Below are the density and effective electron mass of 8 crystals of space group R3m that contain oxygen. None of these numbers are measured. They come from rev-vdW-DF2 calculations done in VASP.

| crystal | density (g/cm³) | electron mass (mₑ) |
|---|---|---|
| VPb3PO8 | 7.520 | 1.229 |
| TaPb3PO8 | 8.164 | 0.660 |
| ZnSn3O4 | 5.931 | 0.642 |
| Sb2TeO2 | 6.648 | 0.335 |
| Bi2SeO2 | 8.726 | 0.330 |
| MgSiO3 | 2.972 | 0.295 |
| AlInO3 | 5.688 | 0.264 |
| Bi4Te3O3 | 8.651 | 0.194 |

Comparing the density with the effective electron mass across the table, no obvious trend shows up. At the top end of the effective electron mass column sits VPb3PO8 with 1.229 mₑ. At the bottom end sits Bi4Te3O3 with 0.194 mₑ.